## Density and volume per atom of crystals that contain indium

For 17 crystals that contain indium, density and volume per atom were computed using PBE in GPAW 26.7.0, and the results are collected below. Mean atomic masses come from the formulas, not from the calculations.

```
crystal      structure  mean atomic mass (u)  density (g/cm³)  volume per atom (Å³)
Y2InTl5         I4/mmm                 164.3           10.221                 26.70
In7Au4Bi          Amm2                 150.0            9.803                 25.42
In2Bi         P6_3/mmc                 146.2            8.236                 29.48
In3Pt3Sn2         Pmm2                 145.9           10.407                 23.28
InTe            I4/mcm                 121.2            6.056                 33.24
In2Ag9Au          Cmmm                 116.5           10.414                 18.57
CeIn2As2         P-3m1                 103.9            6.475                 26.65
Ga2In2Te3Se       Fmm2                 103.9            5.738                 30.06
BaIn2As2      P6_3/mmc                 103.4            5.513                 31.13
GaIn2Sb2As        Imm2                 103.0            5.396                 31.69
In2Cu           I4/mmm                  97.7            7.772                 20.88
InNiCuPd         F-43m                  85.9            9.691                 14.71
In3P2N            P3m1                  70.1            5.117                 22.74
Mg3In3SiGe          Pm                  64.8            4.614                 23.31
In2H2Cl3F         Fmmm                  44.6            3.276                 22.62
InBSeF4          F-43m                  40.1            4.608                 14.44
InH2F           P4/mmm                  34.0            3.623                 15.57
```

Between In2H2Cl3F (3.276 g/cm³) and In2Ag9Au (10.414 g/cm³) lies the whole spread of density in this table. Sorting by density puts the crystals roughly, but not strictly, in order of rising mean atomic mass. InNiCuPd and Ga2In2Te3Se go against this: InNiCuPd has the higher density (9.691 g/cm³ against 5.738 g/cm³), yet its mean atomic mass is lower, 85.9 u against 103.9 u. More room per atom (30.06 Å³ against 14.71 Å³) makes Ga2In2Te3Se less dense than InNiCuPd, even though its atoms are heavier. That follows from density being mean atomic mass divided by volume per atom. Compare In7Au4Bi and InNiCuPd. Their densities almost match (9.803 g/cm³, 9.691 g/cm³), while their mean atomic masses differ clearly (150.0 u, 85.9 u). Averaged over the 3 crystals that contain fluorine, the density is 3.836 g/cm³, against 7.532 g/cm³ for the rest.

Calculations of this kind do not show whether all of these crystals can be made. Some exist only on paper.